The following values of the Young's modulus and transverse speed of sound refer to 18 crystals that contain copper and were obtained from PET-OMat-S calculations performed with UPET 0.3.1.

| crystal | Young's modulus (GPa) | transverse speed of sound (km/s) |
|---|---|---|
| In8CoCuPd2 (P422) | 47.48 | 1.420 |
| LiCuBrCl (Pm) | 25.59 | 1.637 |
| InCuSe2 (C2/m) | 52.80 | 1.737 |
| CoCu2AuSn4 (P3m1) | 75.69 | 1.759 |
| Al2CuAgTe4 (I-4) | 49.16 | 1.901 |
| CuAg2Rh (P4/mmm) | 110.53 | 1.982 |
| Cu4AgRh (Cm) | 106.05 | 1.992 |
| Ti3Cu2Mo (P-3m1) | 95.84 | 2.253 |
| CuInS2 (I-42d) | 65.81 | 2.311 |
| AlCu8 (I4/mmm) | 132.51 | 2.458 |
| NiCu7 (Fm-3m) | 148.51 | 2.485 |
| NiCu (P4/mmm) | 180.04 | 2.730 |
| Al3NiCu2 (P-3m1) | 120.45 | 2.774 |
| AlCu2W (P4/mmm) | 213.63 | 2.807 |
| CoNiCu (Imm2) | 198.15 | 2.890 |
| AlCoCu (Pmmm) | 148.51 | 3.137 |
| Al3CuRu2 (Cmmm) | 245.45 | 3.691 |
| CrCuGe2O6 (R3) | 205.46 | 3.730 |

Taken as a whole, the data suggest that a higher transverse speed of sound is usually accompanied by a higher Young's modulus. One departure from this pattern concerns CuInS2 and CuAg2Rh. The transverse speed of sound of CuInS2 is higher (2.311 km/s against 1.982 km/s), while its Young's modulus is lower (65.81 GPa against 110.53 GPa).

A similar transverse speed of sound does not imply a similar Young's modulus: Al3NiCu2 and AlCu2W, at 2.774 km/s and 2.807 km/s, have Young's modulus values of 120.45 GPa and 213.63 GPa. The highest Young's modulus in the table belongs to Al3CuRu2 (245.45 GPa), the lowest to LiCuBrCl (25.59 GPa). Of the crystals listed, 3 contain indium. Their Young's modulus averages 55.36 GPa, while the remaining crystals average 137.04 GPa.